Data set of crystals that contain aluminium with volume per atom and density

Each row holds one of 9 crystals that contain aluminium, together with its volume per atom and density. The values come from r2SCAN+D3(BJ) calculations run in GPAW.

| crystal | structure | volume per atom (Å³) | density (g/cm³) |
|---|---|---|---|
| Al8Te3Se3S2 | Pm | 26.5 | 3.528 |
| AlGa3Sb2As2 | Cm | 25.4 | 5.137 |
| Al2SeS | P-6m2 | 23.3 | 2.942 |
| GaAlAs2 | P3m1 | 22.6 | 4.526 |
| AlGaTlP3 | P3m1 | 22.3 | 4.881 |
| Al2AsP | R3m | 21.5 | 3.094 |
| AlBN2 | Pmm2 | 11.6 | 2.356 |
| LiAlC | half-Heusler | 9.7 | 2.610 |
| AlB6N7 | Fmm2 | 9.3 | 2.420 |

- The largest volume per atom in the table belongs to Al8Te3Se3S2, at 26.5 Å³, and the smallest to AlB6N7, at 9.3 Å³.
- As a tendency, volume per atom and density rise together. Entries with a larger volume per atom generally show a higher density.
- Against this tendency, Al8Te3Se3S2 has a larger volume per atom than AlGaTlP3 (26.5 Å³ against 22.3 Å³) but a lower density (3.528 g/cm³ against 4.881 g/cm³).
- To obtain a density, divide the mean atomic mass by the volume per atom. If the mass is in u and the volume in Å³, a factor of 1.6605 turns this into g/cm³.
- Of the entries, 3 contain gallium. Their mean volume per atom is 23.4 Å³, while the remaining crystals average 17.0 Å³.